The data set contains 6 crystals of space group P4/mmm. For each, the bulk modulus, net spin moment per atom and mean nearest-neighbour distance were calculated with PBEsol, using VASP.

| crystal | bulk modulus (GPa) | net moment per atom (μB) | mean nearest-neighbour distance (Å) |
|---|---|---|---|
| Co2PtSi3 | 221.9 | 0.1 | 2.438 |
| TaAlCo2 | 217.6 | 0.3 | 2.500 |
| CrMoN2 | 310.6 | 0.5 | 2.089 |
| Sr2MnFeO6 | 168.2 | 0.7 | 2.052 |
| MnZn2 | 80.7 | 0.9 | 2.509 |
| FeCoO2 | 198.0 | 1.7 | 2.094 |

A higher bulk modulus goes, for most of the crystals, with a smaller net spin moment per atom. CrMoN2 and Co2PtSi3 run against the tendency: with a bulk modulus of 310.6 GPa against 221.9 GPa, CrMoN2 has the higher bulk modulus, whereas its net spin moment per atom, 0.5 μB against 0.1 μB, is larger. Within the table, the net spin moment per atom is largest for FeCoO2, at 1.7 μB, and smallest for Co2PtSi3, at 0.1 μB.